This covers 6 crystals of space group P-62m that contain palladium. For each one the table gives lattice parameter c and basal-plane phonon-limited resistivity at 300 K, calculated with r2SCAN in the unnamed code.

| crystal | c (Å) | basal-plane phonon-limited resistivity at 300 K (μΩ cm) |
|---|---|---|
| Zr3Al3Ag2Pd | 4.1562 | 93.89 |
| Zr3Al3Cu2Pd | 4.0493 | 70.42 |
| ScPdSi | 3.9343 | 52.85 |
| Pd5Mo | 4.4602 | 48.06 |
| Pd2Si | 3.4723 | 24.65 |
| Al2Pd | 2.9850 | 21.05 |

Lattice parameter c and basal-plane phonon-limited resistivity at 300 K tend to go together. Where the lattice parameter c is larger, the basal-plane phonon-limited resistivity at 300 K is usually higher too. Pd5Mo and Zr3Al3Cu2Pd go against this. Pd5Mo has the larger lattice parameter c of the two (4.4602 Å against 4.0493 Å), but its basal-plane phonon-limited resistivity at 300 K is lower: 48.06 μΩ cm against 70.42 μΩ cm. For lattice parameter c, Pd5Mo is at the top with 4.4602 Å. Al2Pd is at the bottom with 2.9850 Å.